This table contains 11 films that contain gallium and their mean nearest-neighbour distance and electron affinity, each calculated with LDA in VASP.

```json
[
  {"crystal": "AlGaPN(11-20)", "crystal structure": "P3m1", "film": "3.5 Å", "mean nearest-neighbour distance (Å)": 1.96, "electron affinity (eV)": 3.419},
  {"crystal": "Al2Ga2InAs5(010)", "crystal structure": "Imm2", "film": "6.1 Å", "mean nearest-neighbour distance (Å)": 2.46, "electron affinity (eV)": 5.146},
  {"crystal": "GaAlP2(11-20)", "crystal structure": "P3m1", "film": "9.6 Å", "mean nearest-neighbour distance (Å)": 2.32, "electron affinity (eV)": 4.182},
  {"crystal": "Ga3SbP2(11-20)", "crystal structure": "P3m1", "film": "6.0 Å", "mean nearest-neighbour distance (Å)": 2.37, "electron affinity (eV)": 5.142},
  {"crystal": "LiGaO2(11-20)", "crystal structure": "R-3m", "film": "7.2 Å", "mean nearest-neighbour distance (Å)": 1.91, "electron affinity (eV)": 3.622},
  {"crystal": "AlGa3O6(100)", "crystal structure": "–", "film": "12 Å, Al at the surface", "mean nearest-neighbour distance (Å)": 1.84, "electron affinity (eV)": 4.256},
  {"crystal": "GaSb(110)", "crystal structure": "–", "film": "9 Å, Sb at the surface", "mean nearest-neighbour distance (Å)": 2.61, "electron affinity (eV)": 4.245},
  {"crystal": "GaInAsN(11-20)", "crystal structure": "R3m", "film": "5.4 Å", "mean nearest-neighbour distance (Å)": 2.13, "electron affinity (eV)": 4.771},
  {"crystal": "GaPO4(110)", "crystal structure": "C222_1", "film": "14.5 Å", "mean nearest-neighbour distance (Å)": 1.58, "electron affinity (eV)": 4.593},
  {"crystal": "GaInSb2(11-20)", "crystal structure": "R3m", "film": "4.4 Å", "mean nearest-neighbour distance (Å)": 2.63, "electron affinity (eV)": 4.035},
  {"crystal": "Al2Ga3N5(110)", "crystal structure": "–", "film": "8 Å, Al at the surface", "mean nearest-neighbour distance (Å)": 1.86, "electron affinity (eV)": 3.930}
]
```

At 5.146 eV, the electron affinity of Al2Ga2InAs5(010) is the largest in the set. That of AlGaPN(11-20), 3.419 eV, is the smallest. The mean nearest-neighbour distance varies without clear dependence on the electron affinity in this table. AlGa3O6(100) and GaSb(110) match closely in electron affinity (4.256 eV, 4.245 eV) but not in mean nearest-neighbour distance (1.84 Å, 2.61 Å).